Crystals that contain tungsten: volume per atom, density of states near the Fermi level and density

For this part of the report we calculated the volume per atom, density of states near the Fermi level and density of 7 crystals that contain tungsten using vdW-DF-cx in SIESTA, and the results are collected in the table. Unlike the other columns, the mean atomic mass is taken from the formula and not from the calculations.

\begin{tabular}{lrrrr}
\hline
crystal & mean atomic mass (u) & volume per atom (Å³) & DOS within 0.2 eV of the Fermi level (states/eV per atom) & density (g/cm³) \\
\hline
ZrWO4 (P4/mmm) & 56.51 & 10.4 & 0.603 & 9.0 \\
Ni2W3 (P4/mmm) & 133.78 & 13.7 & 0.814 & 16.2 \\
TiWSi4 (Amm2) & 57.34 & 14.1 & 0.546 & 6.8 \\
TaNbW2 (Pmmm) & 160.38 & 16.6 & 0.687 & 16.0 \\
PtWS4 (P2/m) & 84.53 & 18.3 & 0.471 & 7.7 \\
TaWSe2S2 (P-6m2) & 97.81 & 19.7 & 0.449 & 8.2 \\
WPbSe4 (P2/m) & 117.82 & 24.6 & 0.359 & 7.9 \\
\hline
\end{tabular}

Crystals with a higher density of states near the Fermi level mostly have a smaller volume per atom. Ni2W3 and ZrWO4 depart from this pattern. The density of states near the Fermi level is higher for Ni2W3 (0.814 states/eV per atom) than for ZrWO4 (0.603 states/eV per atom), yet the volume per atom of Ni2W3, at 13.7 Å³, is larger than the 10.4 Å³ found for ZrWO4. WPbSe4 comes out with the largest volume per atom in the table, 24.6 Å³, while ZrWO4 has the smallest, 10.4 Å³.